Below are 14 crystals that contain cobalt with their maximum atomic spin moments, as calculated using FLEUR with LDA. Structures used here had been relaxed beforehand with PBEsol. The mean atomic mass is not a calculated result. It follows directly from the formula.

| crystal | structure | mean atomic mass (u) | max. spin moment of an atom (μB) |
|---|---|---|---|
| TaNbCo4 | R-3m | 85 | 0.0 |
| TiAlCo2 | P4/mmm | 48 | 0.0 |
| CoRu3 | Pmm2 | 91 | 0.0 |
| HfCo3C | Pm-3m | 73 | 0.2 |
| TiCo2Ni | P4/mmm | 56 | 0.6 |
| CoCu | P2/m | 61 | 1.5 |
| MnCoB2 | Pmn2_1 | 34 | 1.5 |
| CoNi2Cu2Rh | Pmm2 | 68 | 1.6 |
| FeCo3 | Cu3Au type | 58 | 2.2 |
| Fe3Co3Ni2 | P2/c | 58 | 2.3 |
| MnCoNi2 | Pmmm | 58 | 2.4 |
| Nb2CoO6 | P4_2/mnm | 38 | 2.5 |
| Fe4Co3Pd | Im-3m | 63 | 2.7 |
| Fe2CoPd | P4/mmm | 69 | 2.7 |

Mean atomic mass and maximum atomic spin moment do not appear to be related in any clear way here. Close in mean atomic mass (68 u vs. 69 u), CoNi2Cu2Rh and Fe2CoPd still differ clearly in maximum atomic spin moment: 1.6 μB against 2.7 μB.